## Computed bulk modulus and Poisson's ratio for a set of crystals of space group Im-3m

Listed below are 15 crystals of space group Im-3m and their bulk modulus and Poisson's ratio, each computed in UPET 0.3.1 with PET-MAD-S 1.6.

```
crystal   bulk modulus (GPa)  Poisson's ratio
LiMg7                   35.3           0.2830
ZrV3Rh12               231.0           0.2597
Al4Co3Ru               189.0           0.2020
Cs3RbI4                 12.2           0.2298
Cs3RbBr4                13.8           0.2154
Th4As3P                 85.3           0.4254
Nb3W5                  184.8           0.3081
La4MgZn3                39.0           0.3379
Cs3RbCl4                17.2           0.2077
Li3Mg5                  29.6           0.2654
Al4Rh3Ru               184.7           0.2419
Cs3RbF4                 31.4           0.3489
Y3BiCl12                38.1           0.3348
Sc4Cu3Au                86.2           0.2949
MgSc3Ag4                73.5           0.3227
```

No clear relation between Poisson's ratio and bulk modulus is apparent in this table.